For 16 crystals of space group Cm, minimum optical phonon frequency and mean nearest-neighbour distance were calculated with GFN1-xTB in tblite and are tabulated below.

| crystal | min. optical phonon at Γ (cm⁻¹) | mean nearest-neighbour distance (Å) |
|---|---|---|
| In6As5P | 10 | 2.609 |
| Ga5SbAs3P | 38 | 2.488 |
| Ga4SbAs4P | 32 | 2.477 |
| Ga5InAs5P | 34 | 2.469 |
| Si5Ge5Sn2 | 30 | 2.468 |
| Si7Ge4Sn3 | 37 | 2.450 |
| Al2GaIn2P5 | 56 | 2.424 |
| Al4Ga2As5P | 47 | 2.412 |
| Al4Ga2AsP5 | 66 | 2.402 |
| Al4Ga4As3P5 | 54 | 2.402 |
| Al2GaAs2P | 66 | 2.397 |
| Si5Ge5PbC | 51 | 2.300 |
| AlGa6As5N2 | 50 | 2.246 |
| Si3Ge2SnC2 | 74 | 2.081 |
| AlB3As2P2 | -34 | 2.058 |
| AlB4P2N3 | -220 | 1.586 |

Across these crystals, the minimum optical phonon frequency says little about the mean nearest-neighbour distance. The mean nearest-neighbour distance spans from 1.586 Å for AlB4P2N3 to 2.609 Å for In6As5P.

Negative frequencies in the table denote imaginary modes, so the structure is not stable in this form.